Results for crystals that contain oxygen: elastic constant C13, Debye temperature and maximum zone-centre phonon frequency without LO shift

In this table you will find 8 crystals that contain oxygen. I computed their elastic constant C13, Debye temperature and maximum zone-centre phonon frequency without LO shift with SevenNet-l3i5, running SevenNet 0.13.0.

```
crystal     structure  C13 (GPa)  elastic Debye temperature (K)  max. phonon at Γ, no LO shift (cm⁻¹)
HfNiO3            R-3     107.32                            402                                   624
MgScGaO4          R3m     106.92                            573                                   629
Sc3TiO6         P-62m      83.31                            453                                   600
In2CdSnO6       P-6m2      77.98                            284                                   640
HfTiInCuO6         R3      77.17                            377                                   629
CuBiO2           P4mm      41.91                            162                                   346
CsNbO3           P4mm      36.34                            310                                   848
Rb3As5O9         P31m       6.17                            156                                   803
```

On the whole, crystals with a higher Debye temperature also have a higher elastic constant C13, though the rule is not strict. Compare MgScGaO4 and HfNiO3. The Debye temperature is 573 K for MgScGaO4 and 402 K for HfNiO3, the elastic constant C13 106.92 GPa and 107.32 GPa. Here the crystal with the higher Debye temperature has the lower elastic constant C13, contrary to the trend.

Whether all of these crystals can actually be made is not something these calculations reveal, and some are known only on paper.